This brief covers 6 elemental crystals. For each, it gives volume per atom, Young's modulus and transverse speed of sound. The values come from BLYP calculations run in SIESTA.

\begin{tabular}{lrrr}
\hline
crystal & volume per atom (Å³) & Young's modulus (GPa) & transverse speed of sound (km/s) \\
\hline
Mg (hcp) & 23.16 & 44.5 & 3.171 \\
Ti (fcc) & 17.79 & 88.7 & 2.698 \\
Ru (fcc) & 14.55 & 385.0 & 3.644 \\
Cu (hcp) & 12.47 & 105.1 & 2.138 \\
Fe (bcc) & 11.90 & 108.4 & 2.233 \\
C (diamond) & 5.97 & 1032.0 & 12.076 \\
\hline
\end{tabular}

Sorting by Young's modulus roughly reverses the order by volume per atom. The crystals with a higher Young's modulus mostly show a smaller volume per atom. Ru goes against this trend. Its Young's modulus is higher than that of Cu, 385.0 GPa against 105.1 GPa. Yet its volume per atom is larger, 14.55 Å³ against 12.47 Å³. No crystal here exceeds C in Young's modulus, at 1032.0 GPa. None falls below Mg, at 44.5 GPa.